For 9 point defects in crystals that contain antimony, defect formation energy, outward shift of the neighbours and maximum shift of a host atom were calculated with PET-MAD-S 1.6+D3(BJ) using UPET 0.3.1 and are tabulated below.

```
crystal      crystal structure                                             defect  defect formation energy (eV)  mean outward shift of neighbours (Å)  max. shift of a host atom (Å)
BiSb3Te4Se2                R3m  Bi-on-Sb antisite (site 2 of 3), cell of 30 atoms                          −0.4                                 0.041                          0.073
AlGaSbAs                   R3m                Al-on-Ga antisite, cell of 28 atoms                          −0.2                                −0.003                          0.013
Sb2SeSI2                P2_1/m                 Se-on-S antisite, cell of 24 atoms                           0.2                                 0.037                          0.069
BiSbTe2S                   R3m                Sb-on-Bi antisite, cell of 35 atoms                           0.3                                 0.000                          0.069
GaSb               zinc blende                Ga-on-Sb antisite, cell of 32 atoms                           0.7                                −0.209                          0.209
Sb2Te2Se                    Cm         Sb vacancy (site 6 of 6), cell of 29 atoms                           1.3                                 0.011                          0.243
Bi3SbTe6                     –  Te vacancy (site 5 of 6), sheet, cell of 19 atoms                           1.5                                −0.133                          0.255
In2SbAs                  P-4m2                       Sb vacancy, cell of 31 atoms                           1.9                                −0.461                          0.693
InSb3Se6                   R3m         Se vacancy (site 6 of 6), cell of 29 atoms                           2.0                                −0.070                          0.493
```

Defect formation energy and maximum shift of a host atom tend to rise together. The trend does not hold for the Se-on-S antisite in Sb2SeSI2 and the Bi-on-Sb antisite in BiSb3Te4Se2. The Se-on-S antisite in Sb2SeSI2 has the higher defect formation energy, 0.2 eV against −0.4 eV, but its maximum shift of a host atom is smaller, 0.069 Å against 0.073 Å. The Se vacancy in InSb3Se6 has the highest defect formation energy (2.0 eV), the Bi-on-Sb antisite in BiSb3Te4Se2 the lowest defect formation energy (−0.4 eV). Only neutral defects are considered, and atoms are exchanged with the pure elements.